Calculated band gaps across crystals of space group P3m1 that contain sulfur

Here we have 8 crystals of space group P3m1 that contain sulfur. Their band gaps were computed with mBJ, using VASP. Before these calculations, the crystal structures were relaxed with a different method, r2SCAN. The formula alone gives the mean atomic mass, so that column does not depend on the calculations.

| crystal | mean atomic mass (u) | band gap (eV) |
|---|---|---|
| MgPbS2 | 73.9 | 2.03 |
| Cd2TeS | 96.1 | 1.24 |
| HgPbTeS | 141.9 | 0.78 |
| Zn3HgS4 | 65.6 | 1.91 |
| ZnPbS2 | 84.2 | 1.64 |
| Mg4Te2SeS | 57.9 | 2.86 |
| CdPbS2 | 95.9 | 2.19 |
| HgPbS2 | 118.0 | 1.63 |

For the band gap, the extremes are Mg4Te2SeS (2.86 eV) and HgPbTeS (0.78 eV). On the whole, a crystal with a larger band gap usually has a lower mean atomic mass. The tendency does not hold for CdPbS2 compared with Zn3HgS4. Although the band gap of CdPbS2 is larger, at 2.19 eV against 1.91 eV, its mean atomic mass of 95.9 u is higher than the 65.6 u of Zn3HgS4.